### Calculated lattice parameter a, formation energy and density of crystals of space group P4/mmm

The following table gives calculated values for 6 crystals of space group P4/mmm: the lattice parameter a, formation energy and density, obtained with PBE+D3 in VASP. The mean atomic mass in the table is fixed by the formula of each crystal, so no calculation is needed for it.

```
crystal     mean atomic mass (u)  a (Å)  formation energy (eV/atom)  density (g/cm³)
Sr6SnPbO2                     88  5.143                      -1.545            5.396
Rb2Pb2H5Br                    67  4.684                      -0.192            4.647
Rb2Sn2H5Br                    49  4.566                      -0.168            3.717
Ba2SnPbO6                     70  4.262                      -2.009            7.482
LiAsSe2                       60  3.850                      -0.516            5.082
NaBi                         116  3.400                      -0.301            6.919
```

The highest formation energy belongs to Rb2Sn2H5Br, at -0.168 eV/atom. The lowest formation energy belongs to Ba2SnPbO6, at -2.009 eV/atom. Crystals with a higher density tend to have a lower formation energy, though not without exception. The trend does not hold for NaBi and Sr6SnPbO2. Although NaBi has the higher density, 6.919 g/cm³ compared with 5.396 g/cm³, its formation energy of -0.301 eV/atom is higher than that of Sr6SnPbO2, -1.545 eV/atom. The 3 crystals that contain lead have a mean formation energy of -1.249 eV/atom. For the others, the mean is -0.328 eV/atom.